### Data on elastic constant C11 and elastic constant C13 for crystals of space group P-6m2

Listed below are 10 crystals of space group P-6m2 with their elastic constant C11 and elastic constant C13, as obtained from rVV10 calculations in the unnamed plane-wave code. Mean atomic masses are taken from the formulas, not from the calculations.

| crystal | C11 (GPa) | mean atomic mass (u) | C13 (GPa) |
|---|---|---|---|
| TiMo3Te8 | 94.03 | 113.0 | 16.82 |
| NbWTe4 | 102.58 | 131.2 | 16.56 |
| WMo3Te8 | 115.27 | 124.4 | 14.23 |
| WMoTe4 | 117.32 | 131.7 | 14.21 |
| W3MoTe8 | 119.52 | 139.0 | 14.38 |
| TaSbS4 | 139.79 | 71.8 | 14.69 |
| WMoSe4 | 168.62 | 99.3 | 14.10 |
| TaNbS4 | 179.28 | 67.0 | 11.82 |
| NbWMo2S8 | 198.75 | 60.4 | 12.44 |
| WMoS4 | 216.36 | 68.0 | 12.93 |

The table shows a tendency for the elastic constant C11 to be lower in crystals whose elastic constant C13 is higher. Against the trend, TaSbS4, although its elastic constant C13 (14.69 GPa) is higher than that of WMo3Te8 (14.23 GPa), has an elastic constant C11 of 139.79 GPa, which is higher than the 115.27 GPa of WMo3Te8. A further exception is WMoS4: its elastic constant C13 is higher than that of TaNbS4 (12.93 GPa against 11.82 GPa), yet its elastic constant C11 is higher (216.36 GPa against 179.28 GPa). WMo3Te8 and WMoSe4 have nearly the same elastic constant C13 (14.23 GPa and 14.10 GPa), but their elastic constant C11 differs clearly: 115.27 GPa and 168.62 GPa. The series WMoS4 216.36 GPa, WMoSe4 168.62 GPa, WMoTe4 117.32 GPa shows the elastic constant C11 falling at each step as the varied element moves down its group. Of all entries, WMoS4 has the highest elastic constant C11, 216.36 GPa, and TiMo3Te8 the lowest elastic constant C11, 94.03 GPa.